### Crystals that contain carbon: densities of states near the Fermi level

Calculated densities of states near the Fermi level for 14 crystals that contain carbon follow. Method: r2SCAN, program: VASP. The crystal structures used here had been relaxed with PBEsol. Mean atomic mass is not a calculated result. It follows from the formula.

| crystal | structure | DOS within 0.2 eV of the Fermi level (states/eV per atom) | mean atomic mass (u) |
|---|---|---|---|
| GePb5C4 | R3m | 0.181 | 115.67 |
| ZrHf3CN | Amm2 | 0.433 | 108.79 |
| Hf2WC3 | I4/mmm | 0.331 | 96.14 |
| Hf2Mo2CN | Cmmm | 0.566 | 95.82 |
| Ta3Nb3CN2 | P3m1 | 0.359 | 95.73 |
| Ge5Sn4C | R3m | 0.167 | 85.00 |
| Hf3VC2N2 | P3m1 | 0.661 | 79.81 |
| Ge2C | P-3m1 | 0.195 | 52.42 |
| Zr4CN3 | C2/m | 0.281 | 52.37 |
| Si4Ge2SnC3 | P3m1 | 0.124 | 41.23 |
| TaSi3C4 | P3m1 | 0.293 | 39.16 |
| NbSiC2 | P3m1 | 0.191 | 36.25 |
| MoSi2C3 | Imm2 | 0.385 | 31.36 |
| Ti3V2CN4 | R3m | 0.476 | 31.35 |

Density of states near the Fermi level ranges from 0.124 states/eV per atom for Si4Ge2SnC3 to 0.661 states/eV per atom for Hf3VC2N2. Within these crystals, mean atomic mass says little about density of states near the Fermi level. The 4 crystals that contain hafnium have a mean density of states near the Fermi level of 0.498 states/eV per atom. The others average 0.265 states/eV per atom.